# Effective electron mass and band gap of crystals that contain antimony

Table of effective electron mass and band gap, calculated with r2SCAN in VASP, covering 10 crystals that contain antimony. The mean atomic mass is not a calculated result but follows from the formula.

```
crystal               electron mass (mₑ)  band gap (eV)  mean atomic mass (u)
YPtSb (half-Heusler)               0.049            0.4                135.25
ZrTi3Co4Sb4 (P-43m)                1.913            1.1                 79.80
K4CdSb2 (R-3m)                     0.247            1.2                 73.19
ScGe2SbTe5 (Cm)                    0.112            0.4                105.55
Ag6SbPSe6 (R3)                     0.401            1.1                 90.98
BiSbTe2S (Cm)                      0.152            0.7                123.60
Ga3SbN4 (Cm)                       0.355            0.6                 48.37
ZnInSbTe (R3m)                     0.059            0.6                107.39
AlGa6InSb8 (F-43m)                 0.027            0.4                 95.89
Cs2KSbI6 (Fm-3m)                   0.416            2.6                118.81
```

The largest effective electron mass in the table is that of ZrTi3Co4Sb4 (1.913 mₑ), the smallest that of AlGa6InSb8 (0.027 mₑ). In crystals whose effective electron mass is larger, the band gap is mostly larger. The trend fails for ZrTi3Co4Sb4 and K4CdSb2. Although the effective electron mass of ZrTi3Co4Sb4 is larger (1.913 mₑ, against 0.247 mₑ), its band gap is smaller, at 1.1 eV against 1.2 eV.